**Films that contain arsenic: band gap and electron affinity**

The table gives calculated values for 7 films that contain arsenic. It shows the band gap and electron affinity. We used AM05 in SIESTA 5.4.2 for all of them. Before these calculations, the structures had been relaxed with a different method, PBE.

| crystal | crystal structure | film | band gap (eV) | electron affinity (eV) |
|---|---|---|---|---|
| LiBeAs(100) | P4/nmm | 11.3 Å | 1.220 | 2.9 |
| Ga5SbAs4(11-20) | R3m | 4.1 Å | 1.506 | 3.5 |
| Al2BiAs(11-20) | P3m1 | 12.8 Å | 0.659 | 3.6 |
| Ga2InSbAs2(11-20) | P3m1 | 8.6 Å | 0.985 | 3.7 |
| Ga3AlAs4(010) | Cm | 10.2 Å | 0.891 | 4.0 |
| Al2GaAs2P(010) | Imm2 | 6.0 Å | 0.462 | 4.8 |
| Al3AsP2(11-20) | P3m1 | 5.9 Å | 0.276 | 5.0 |

In most cases, a larger electron affinity goes with a smaller band gap. There may be exceptions. Ga5SbAs4(11-20) does not fit the trend when compared with LiBeAs(100). It has the larger electron affinity of the two (3.5 eV and 2.9 eV). However, its band gap is larger (1.506 eV and 1.220 eV). In the table, the electron affinity ranges from 2.9 eV for LiBeAs(100) to 5.0 eV for Al3AsP2(11-20). So Al3AsP2(11-20) has the largest electron affinity and LiBeAs(100) the smallest electron affinity. Of the crystals in the table, 4 contain aluminium. On average, their electron affinity is 4.3 eV. For the remaining ones it is 3.4 eV.